Computed net spin moment per atom and work function for selected films that contain tin

For this exercise, the net spin moment per atom and work function of 10 films that contain tin were calculated with PBEsol, using SIESTA, and collected in the table below.

```
crystal        crystal structure                     film  net moment per atom (μB)  work function (eV)
Fe3Sn(0001)             P6_3/mmc                    4.3 Å                       1.9                4.43
MnCoSn(11-20)           P6_3/mmc                    8.6 Å                       1.4                4.44
MnNi2Sn(110)             Heusler                    8.4 Å                       1.1                4.29
MnCoSn2(110)             Heusler                    8.9 Å                       1.0                4.22
FeRu2Sn(110)             Heusler                    6.5 Å                       0.9                4.45
CrMoSn4(0001)                  –  10 Å, Mo at the surface                       0.5                4.10
CoSn(10-10)               P6/mmm                    6.0 Å                       0.2                4.16
Ti6SnPb(0001)                  –  10 Å, Sn at the surface                       0.2                3.94
TiCo2Sn(110)             Heusler                    8.5 Å                       0.2                4.07
ZrCo2Sn(110)             Heusler                    6.6 Å                       0.0                3.83
```

The net spin moment per atom was largest for Fe3Sn(0001) and smallest for ZrCo2Sn(110), with values of 1.9 μB and 0.0 μB. As a rule, though not without exceptions, the crystals with the larger net spin moment per atom were also those with the larger work function. For Fe3Sn(0001) compared with FeRu2Sn(110), the tendency was reversed. The net spin moment per atom was 1.9 μB against 0.9 μB, while the work function was 4.43 eV against 4.45 eV, so Fe3Sn(0001) had the larger net spin moment per atom and still the smaller work function. The 3 crystals that contain manganese had a mean net spin moment per atom of 1.2 μB, against 0.6 μB for the rest.